Computed Young's modulus and volume per atom for a set of crystals of space group Immm

Each row of the table corresponds to one of 15 crystals of space group Immm and gives its Young's modulus and volume per atom. The values were calculated with PET-OMat-S using UPET.

```json
[
  {"crystal": "TaFe2B4", "Young's modulus (GPa)": 439.4, "volume per atom (Å³)": 8.58},
  {"crystal": "MgScB4", "Young's modulus (GPa)": 371.6, "volume per atom (Å³)": 9.83},
  {"crystal": "Ti4NbN5", "Young's modulus (GPa)": 371.1, "volume per atom (Å³)": 9.92},
  {"crystal": "Ir3WO8", "Young's modulus (GPa)": 251.6, "volume per atom (Å³)": 11.25},
  {"crystal": "Co2Ni5", "Young's modulus (GPa)": 247.3, "volume per atom (Å³)": 10.77},
  {"crystal": "AlMo3", "Young's modulus (GPa)": 227.8, "volume per atom (Å³)": 15.54},
  {"crystal": "Lu2WMoO8", "Young's modulus (GPa)": 202.0, "volume per atom (Å³)": 13.00},
  {"crystal": "Ni2W3", "Young's modulus (GPa)": 201.1, "volume per atom (Å³)": 14.11},
  {"crystal": "Hf4TiB5", "Young's modulus (GPa)": 178.6, "volume per atom (Å³)": 13.64},
  {"crystal": "CoNi4Si10", "Young's modulus (GPa)": 121.8, "volume per atom (Å³)": 13.14},
  {"crystal": "Li3NiC4", "Young's modulus (GPa)": 117.7, "volume per atom (Å³)": 10.12},
  {"crystal": "In6Ni4CuAu", "Young's modulus (GPa)": 98.6, "volume per atom (Å³)": 18.68},
  {"crystal": "Al2Se3", "Young's modulus (GPa)": 81.4, "volume per atom (Å³)": 21.85},
  {"crystal": "CoPd2Si6", "Young's modulus (GPa)": 52.6, "volume per atom (Å³)": 14.94},
  {"crystal": "Li4AgCl5", "Young's modulus (GPa)": 40.6, "volume per atom (Å³)": 18.34}
]
```

The Young's modulus is highest for TaFe2B4, with 439.4 GPa, and lowest for Li4AgCl5, with 40.6 GPa. A larger volume per atom mostly goes together with a lower Young's modulus in this set, with some exceptions. An example that runs the other way is AlMo3, whose volume per atom of 15.54 Å³ is larger than the 10.12 Å³ of Li3NiC4, while its Young's modulus, 227.8 GPa, is higher than the 117.7 GPa found for Li3NiC4.